The table below lists the volume per atom, density, effective electron mass and minimum direct gap of 14 crystals that contain arsenic, as calculated with PBE in CP2K 2026.2.

| crystal | structure | volume per atom (Å³) | density (g/cm³) | electron mass (mₑ) | minimum direct gap (eV) |
|---|---|---|---|---|---|
| Al2GaInAs3P | Pm | 24.300 | 4.2 | 0.07 | 0.80 |
| Al2Ga2Sb3As | P-4m2 | 28.704 | 4.6 | 0.03 | 0.36 |
| Ga3B3AsN5 | Cm | 11.622 | 4.6 | 0.35 | 0.42 |
| Al4GaAs5 | Imm2 | 23.753 | 3.9 | 0.09 | 1.37 |
| NaAsF4 | Cmmm | 15.199 | 3.2 | 1.11 | 3.30 |
| ZrCoAs | half-Heusler | 16.725 | 7.4 | 2.44 | 1.89 |
| Al4AsP3 | P-43m | 21.555 | 2.7 | 0.31 | 1.40 |
| Al4GaIn2As7 | Imm2 | 25.361 | 4.4 | 0.05 | 0.51 |
| AlGa2As2P | Imm2 | 22.805 | 4.2 | 0.07 | 1.00 |
| AlInAs2 | Pmn2_1 | 26.556 | 4.6 | 0.04 | 0.35 |
| AsF3 | Fm-3m | 10.138 | 5.4 | 0.44 | 2.50 |
| NaAsSeS | R3m | 22.077 | 3.9 | 0.18 | 1.57 |
| Al4In3As3P4 | R3m | 24.441 | 3.9 | 0.09 | 0.74 |
| TaNbAs2O8 | Pm | 13.249 | 5.8 | 1.84 | 2.19 |

The two properties tend to move together: where the effective electron mass is larger, the minimum direct gap is usually larger too. The tendency does not hold for Ga3B3AsN5 and AlGa2As2P. Here the crystal with the larger effective electron mass is Ga3B3AsN5 (0.35 mₑ against 0.07 mₑ), but the minimum direct gap of Ga3B3AsN5 (0.42 eV) is smaller than that of AlGa2As2P (1.00 eV).